For 9 crystals of four elements, the mean nearest-neighbour distance, band gap and density were calculated with r2SCAN using the unnamed plane-wave code, and the results are given below. The mean atomic mass is not a calculated result but follows directly from the chemical formula.

```
crystal      structure  mean atomic mass (u)  mean nearest-neighbour distance (Å)  band gap (eV)  density (g/cm³)
Zr4Ti4Ag3Au       I4mm                 89.75                               2.8428          0.000            7.804
In3Ni2Cu2Sn       Pmm2                 88.46                               2.5757          0.000            8.726
Hf2ZnIN3        P4/mmm                 84.47                               2.2809          0.000            9.349
ZrHfCd2O6       P4/mmm                 59.05                               2.2071          0.000            7.189
Li2Ta2PbO7      I4/mmm                 57.91                               2.0366          2.681            8.093
KLiTa2O6            R3                 50.39                               2.0070          3.460            6.765
Ba2AlGa3O8          P3                 45.63                               1.9481          3.925            4.838
ZrSiGe2O8         Cmm2                 32.71                               1.8494          3.050            5.547
Ti2SiSnO8        I-4m2                 30.88                               1.8027          2.691            4.752
```

A mean band gap of 2.635 eV is obtained for the 6 crystals that contain oxygen, compared with 0.000 eV for the others. For most crystals in the table, a larger band gap is accompanied by a smaller mean nearest-neighbour distance. An exception to this tendency is KLiTa2O6: its band gap is larger than that of Ti2SiSnO8 (3.460 eV against 2.691 eV), yet its mean nearest-neighbour distance is larger (2.0070 Å against 1.8027 Å).